All values of band gap and volume per atom in this table come from PBEsol calculations performed with the unnamed plane-wave code on 8 crystals that contain lithium.

```
crystal,band gap (eV),volume per atom (Å³)
LiMn2FeO6 (R3),0.7,9.150
Li2SnN2 (P-3m1),2.0,9.996
Li6AsPO8 (Pm),4.7,10.035
Li12Ga4SO11 (Amm2),1.8,10.733
Li3N (P6/mmm),1.1,10.830
LiAl2Ni (Heusler),0.0,12.393
Li4InAg2Bi (R3m),0.0,17.956
LiMg (P4/mmm),0.0,19.882
```

In most cases, a larger volume per atom goes together with a smaller band gap. This does not hold for Li6AsPO8 compared with LiMn2FeO6. With a larger volume per atom, 10.035 Å³ versus 9.150 Å³, Li6AsPO8 nonetheless has a larger band gap, 4.7 eV versus 0.7 eV. For Li2SnN2 and Li6AsPO8, the volume per atom is nearly identical (9.996 Å³ and 10.035 Å³), whereas the band gap differs markedly (2.0 eV and 4.7 eV). Averaged over the 3 entries that contain oxygen, the band gap is 2.4 eV, whereas the remaining crystals average 0.6 eV.